For 11 crystals that contain tin, formation energy, minimum direct gap and mean nearest-neighbour distance were calculated with PBEsol, using VASP. The table gives the results.

<table>
<tr><th>crystal</th><th>structure</th><th>formation energy (eV/atom)</th><th>minimum direct gap (eV)</th><th>mean nearest-neighbour distance (Å)</th></tr>
<tr><td>SnPb4TeS4</td><td>R3m</td><td>-0.4881</td><td>0.15</td><td>2.952</td></tr>
<tr><td>Sr3TiSnO7</td><td>I4mm</td><td>-2.8157</td><td>2.26</td><td>2.119</td></tr>
<tr><td>Ga2Cd3SnO8</td><td>Cm</td><td>-1.3895</td><td>0.19</td><td>2.033</td></tr>
<tr><td>Zn2SiSnO6</td><td>P2_1/c</td><td>-1.8752</td><td>2.15</td><td>1.870</td></tr>
<tr><td>CaSn2PbO6</td><td>Fm-3m</td><td>-1.8218</td><td>1.54</td><td>2.193</td></tr>
<tr><td>MgSnAsP</td><td>I2_12_12_1</td><td>-0.2789</td><td>0.86</td><td>2.552</td></tr>
<tr><td>TlSnF3</td><td>cubic perovskite</td><td>-1.9573</td><td>1.51</td><td>2.508</td></tr>
<tr><td>SrSnO3</td><td>P3m1</td><td>-2.0456</td><td>1.02</td><td>2.190</td></tr>
<tr><td>SiGeSn2O8</td><td>P3</td><td>-1.7923</td><td>2.74</td><td>1.723</td></tr>
<tr><td>ZnSnP2</td><td>P-4m2</td><td>-0.1804</td><td>0.55</td><td>2.399</td></tr>
<tr><td>CsNaSn2Cl6</td><td>P4/mmm</td><td>-1.3344</td><td>0.55</td><td>2.949</td></tr>
</table>

Minimum direct gap and mean nearest-neighbour distance tend to move in opposite directions. A larger minimum direct gap usually comes with a smaller mean nearest-neighbour distance. TlSnF3 and Ga2Cd3SnO8 go against this. TlSnF3 has the larger minimum direct gap (1.51 eV against 0.19 eV), yet its mean nearest-neighbour distance is larger: 2.508 Å against 2.033 Å. Of all entries, SnPb4TeS4 shows the largest mean nearest-neighbour distance (2.952 Å) and SiGeSn2O8 the smallest (1.723 Å).